The table below lists the Debye temperature and minimum optical phonon frequency of 14 crystals of space group Cmc2_1. All values were calculated with MACE-MPA-0 in MACE.

| crystal | elastic Debye temperature (K) | min. optical phonon at Γ (cm⁻¹) |
|---|---|---|
| Si3N2O3 | 844 | 140.70 |
| Si2N2O | 836 | 164.88 |
| Mg3Ge2O7 | 686 | 74.03 |
| Sc2SiO5 | 665 | 112.43 |
| RuMo2N3 | 592 | 59.45 |
| ZrTi3Si4 | 573 | 119.71 |
| Ge3N2O3 | 526 | 74.26 |
| ZrTa3Si4 | 412 | 56.06 |
| Ti2N2O | 398 | 80.05 |
| La2ZrTiO7 | 387 | 43.55 |
| Li2PbO3 | 319 | 75.68 |
| Sr2YInSe5 | 217 | 38.54 |
| Ba2MgAs2 | 208 | 53.13 |
| RbKTe3 | 115 | 33.46 |

Among the crystals in the table, Si3N2O3 has the highest Debye temperature (844 K) and RbKTe3 has the lowest Debye temperature (115 K). In most cases, a higher Debye temperature goes together with a higher minimum optical phonon frequency. A comparison of RuMo2N3 with Ti2N2O runs against this tendency: RuMo2N3 has a higher Debye temperature (592 K against 398 K), and yet its minimum optical phonon frequency, 59.45 cm⁻¹, is lower than the 80.05 cm⁻¹ of Ti2N2O. For the 5 crystals that contain silicon, the mean Debye temperature comes to 666 K. The other crystals give a mean of 383 K.